# Maximum atomic spin moment, density of states near the Fermi level and degree of spin polarisation near the Fermi level, calculated for crystals that contain calcium

For 13 crystals that contain calcium, maximum atomic spin moment, density of states near the Fermi level and degree of spin polarisation near the Fermi level were calculated with PBE in FLEUR, and the table gives the results. Before these calculations, all structures had been relaxed with PBEsol.

| crystal | structure | max. spin moment of an atom (μB) | DOS within 0.2 eV of the Fermi level (states/eV per atom) | degree of spin polarisation (%) |
|---|---|---|---|---|
| Ca2FeCuO4 | P4/mmm | 2.62 | 0.39 | 53.46 |
| CaMnSi | P4/nmm | 1.96 | 0.74 | 4.95 |
| CaLu2CrO6 | R-3 | 1.80 | 0.54 | 100.00 |
| CaY2CrO6 | R-3 | 1.78 | 0.56 | 100.00 |
| CaTaFe4 | F-43m | 1.77 | 0.73 | 17.47 |
| CaLa2CrO6 | R-3 | 1.75 | 0.57 | 100.00 |
| CaZrFe4 | F-43m | 1.70 | 0.76 | 15.90 |
| CaHfFe4 | F-43m | 1.68 | 0.79 | 22.27 |
| CaScFe4 | F-43m | 1.66 | 0.86 | 21.75 |
| CaCoO2 | P4/mmm | 1.46 | 0.75 | 72.35 |
| Ca3Ce3Sn2 | Pmmm | 1.06 | 2.22 | 52.57 |
| CaCoNiAs2 | I-4m2 | 0.72 | 0.74 | 35.37 |
| CaNi5 | P6/mmm | 0.48 | 1.18 | 41.26 |

The largest maximum atomic spin moment is that of Ca2FeCuO4, at 2.62 μB, and the smallest is that of CaNi5, at 0.48 μB. Where the maximum atomic spin moment is larger, the density of states near the Fermi level is mostly lower. CaHfFe4 and CaCoNiAs2 go against this tendency. The maximum atomic spin moment of CaHfFe4 is 1.68 μB and that of CaCoNiAs2 is 0.72 μB, but the density of states near the Fermi level of CaHfFe4, 0.79 states/eV per atom, is higher than that of CaCoNiAs2, 0.74 states/eV per atom. The tendency likewise fails for CaMnSi against CaLa2CrO6: a larger maximum atomic spin moment (1.96 μB against 1.75 μB) goes with a higher density of states near the Fermi level (0.74 states/eV per atom against 0.57 states/eV per atom). Mean maximum atomic spin moment: 1.89 μB for the 5 crystals that contain iron, 1.38 μB for the others.